## Calculated band gaps of crystals that contain aluminium

We calculated the band gaps for 8 crystals that contain aluminium using r2SCAN+rVV10 in VASP 6.6.1, and the results are gathered in the table. Structures were relaxed with PBE first, and the properties were then calculated on those fixed structures with a different method. The mean atomic mass column is derived from the formula and is not a computed property.

```
crystal              band gap (eV)  mean atomic mass (u)
TiAl2Co2W (Imm2)              0.00                 67.26
Al4CoCu2Pt (Pmm2)             0.00                 61.13
AlGa2SbAs2N2 (P3m1)           0.00                 58.26
Al9Ir2 (P2_1/c)               0.00                 57.03
LuAl2GaS6 (R3)                2.23                 49.10
NbAlO4 (P-4m2)                2.56                 30.65
Al3GaB2P6 (Cm)                0.91                 29.84
Al2B3P5 (R3m)                 0.56                 24.13
```

Crystals with a higher mean atomic mass tend to have a smaller band gap, though the trend has exceptions. LuAl2GaS6 runs against this trend. Its mean atomic mass is higher than that of Al2B3P5 (49.10 u against 24.13 u), yet its band gap is larger (2.23 eV against 0.56 eV). These results do not show that every listed crystal can be made. Several may exist only on paper.